This entry gives the calculated density, volume per atom and formation energy for 9 crystals of space group C2/m, obtained with PET-OMat-S in UPET 0.3.1. The calculations do not produce the mean atomic mass. The formula alone determines it.

```
crystal   density (g/cm³)  mean atomic mass (u)  volume per atom (Å³)  formation energy (eV/atom)
Mn2PtIr            16.193                   124                12.746                      -0.207
Ta3NbN4            13.304                    86                10.793                      -1.099
Au2As3              8.890                   124                23.112                      -0.026
TiWSn6              8.600                   118                22.784                       0.337
TiNbMo2             8.392                    83                16.458                      -0.058
Pb4Te3S             7.777                   155                33.196                      -0.431
FeCo3Si2            7.452                    48                10.726                      -0.357
FeNiB8              4.423                    20                 7.548                       0.048
KPS3                1.900                    33                29.066                      -0.688
```

The density and the mean atomic mass mostly rise together: a higher density usually comes with a higher mean atomic mass. Ta3NbN4 runs against this trend. Its density is higher than that of Pb4Te3S (13.304 g/cm³ against 7.777 g/cm³), yet its mean atomic mass is lower (86 u against 155 u). The lower density of Pb4Te3S compared with Ta3NbN4 comes from the volume per atom, 33.196 Å³ against 10.793 Å³. This outweighs the heavier atoms of Pb4Te3S. Mn2PtIr shows the highest density in the table, at 16.193 g/cm³, while KPS3 shows the lowest density, at 1.900 g/cm³.